I used MACE with MACE-MPA-0 to calculate the outward shift of the neighbours, maximum shift of a host atom and defect formation energy for 10 platinum vacancies in crystals that contain platinum. The table gives the values I obtained.

| crystal | crystal structure | defect | mean outward shift of neighbours (Å) | max. shift of a host atom (Å) | defect formation energy (eV) |
|---|---|---|---|---|---|
| NiCuPt | half-Heusler | Pt vacancy, cell of 23 atoms | −0.8 | 0.80 | −0.150 |
| AuPt | P4/mmm | Pt vacancy, cell of 31 atoms | 0.0 | 0.08 | 0.618 |
| Pt5Rh3 | I4/mmm | Pt vacancy (next to 8 Pt and 4 Rh), cell of 31 atoms | −0.1 | 0.07 | 1.040 |
| MnPt8 | I4/mmm | Pt vacancy (next to 1 Mn and 11 Pt), cell of 26 atoms | −0.1 | 0.07 | 1.318 |
| NbPt8 | I4/mmm | Pt vacancy (next to 1 Nb and 11 Pt), cell of 26 atoms | 0.0 | 0.09 | 1.506 |
| PtRu2 | R32 | Pt vacancy, cell of 23 atoms | −0.1 | 0.08 | 2.140 |
| Fe3Pt | Cu3Au type | Pt vacancy, cell of 31 atoms | 0.0 | 0.06 | 2.399 |
| CoNiPtSi6 | P3m1 | Pt vacancy, cell of 35 atoms | −0.3 | 0.39 | 2.607 |
| PtSb2 | Pa-3 | Pt vacancy, cell of 23 atoms | −0.1 | 0.08 | 2.712 |
| Rb2PtBr6 | Fm-3m | Pt vacancy, cell of 35 atoms | 0.7 | 0.65 | 3.976 |

The maximum shift of a host atom ranges from 0.06 Å for the Pt vacancy in Fe3Pt to 0.80 Å for the Pt vacancy in NiCuPt. I also checked whether the outward shift of the neighbours depends on the maximum shift of a host atom, but the values in the table show no clear link.

I treated the defects as neutral, and the defect energies are given for exchange of atoms with the pure elements.